### Computed minimum direct gaps across crystals of space group C2/m

For 11 crystals of space group C2/m, the minimum direct gaps were calculated with PBEsol, using FLEUR, and the results are collected in the table. Before these calculations, the crystal structures had been relaxed with PBE. The column of mean atomic mass comes from the formula, not from the calculations.

```
crystal    mean atomic mass (u)  minimum direct gap (eV)
Pb6SeS5                     124                     0.38
Cs2BrCl                      95                     4.31
Cs2LaLuS4                    88                     2.21
Ba2TaBiO6                    76                     2.56
La4Y2O9                      58                     3.94
ScInN2                       47                     1.42
Sc3InN4                      38                     1.39
ScGaN2                       36                     1.39
Si                           28                     0.44
ScAlN2                       25                     1.61
Ti3SiO8                      25                     1.43
```

Between the minimum direct gap and the mean atomic mass, no consistent trend can be seen here. In the minimum direct gap column, the top value is found for Cs2BrCl and the bottom value for Pb6SeS5, 4.31 eV and 0.38 eV respectively.